# Calculated mean nearest-neighbour distance and density of crystals of space group Amm2

We calculate the mean nearest-neighbour distance and density of 12 crystals of space group Amm2 with PBEsol, using VASP 6.6.1, and collect the values in the table below.

```
crystal        mean nearest-neighbour distance (Å)  density (g/cm³)
La3Ga2InPt3                                 2.8183           10.682
Na2NbAg4BiTe8                               2.7412            5.502
NiCu2Ag3Sb2                                 2.6949            9.569
Cd3PbSe4                                    2.6747            5.825
Sr5CaGeSnO2                                 2.6566            4.645
La2AuPdSi4                                  2.6303            7.293
Ni2CuAg3                                    2.5745           10.225
Ga3InAs4                                    2.4751            5.374
TaWMo2P4                                    2.4490            9.738
Ni2Pt4SiGe2                                 2.4005           14.171
TaNbN2                                      2.2099           11.766
MgCu3O4                                     1.9163            4.882
```

The density ranges from 4.645 g/cm³ for Sr5CaGeSnO2 to 14.171 g/cm³ for Ni2Pt4SiGe2. Comparing the density with the mean nearest-neighbour distance, we see no consistent pattern in this table. The 3 crystals that contain nickel have a mean density of 11.322 g/cm³, the others a mean of 7.301 g/cm³.